This exercise uses calculated data for 19 films with (10-10) faces. The table gives surface energy and density of states near the Fermi level, obtained with PBEsol in Quantum ESPRESSO.

```
crystal         crystal structure    film  surface energy (J/m²)  DOS within 0.2 eV of the Fermi level (states/eV per atom)
CuAuSb2(10-10)              P-3m1   3.7 Å                   0.41                                                       0.25
TaSiC2(10-10)              P6_3mc  13.9 Å                   1.72                                                       0.25
TiTaC2(10-10)                R-3m   3.6 Å                   3.28                                                       0.37
HfTiN2(10-10)               P-3m1   8.9 Å                   2.84                                                       0.41
Al2Cu(10-10)            CdI2 type   4.9 Å                   1.18                                                       0.46
CrSb(10-10)             NiAs type  13.7 Å                   1.15                                                       0.51
HfTaC2(10-10)                R-3m   5.5 Å                   4.05                                                       0.55
NiS(10-10)              NiAs type  11.8 Å                   0.64                                                       0.67
NiTe(10-10)             NiAs type   3.4 Å                   0.62                                                       0.68
CoCu(10-10)                 P-3m1   8.6 Å                   2.21                                                       0.68
WMoGe2(10-10)               P-3m1  10.9 Å                   1.93                                                       0.70
Ta2N(10-10)                 P-31m   4.6 Å                   3.02                                                       0.72
CaMg2(10-10)             P6_3/mmc  16.1 Å                   0.70                                                       0.76
TaCu(10-10)                  R-3m   5.6 Å                   2.15                                                       0.88
CrFe2(10-10)                P-3m1  13.7 Å                   3.29                                                       1.02
Ru(10-10)                     hcp  18.6 Å                   3.45                                                       1.04
ZrRu2(10-10)             P6_3/mmc   4.4 Å                   2.69                                                       1.44
CuRu(10-10)                  R-3m   5.3 Å                   2.55                                                       1.50
La(10-10)                     hcp   6.3 Å                   0.84                                                       2.02
```

Plotting the density of states near the Fermi level against the surface energy would give a scattered picture. In this table the two show no clear connection. Split the table into two groups. The 3 crystals that contain carbon have a mean surface energy of 3.02 J/m². The others have a mean of 1.85 J/m². Of all the crystals, HfTaC2(10-10) has the highest surface energy, with 4.05 J/m². At the other end stands CuAuSb2(10-10), with 0.41 J/m².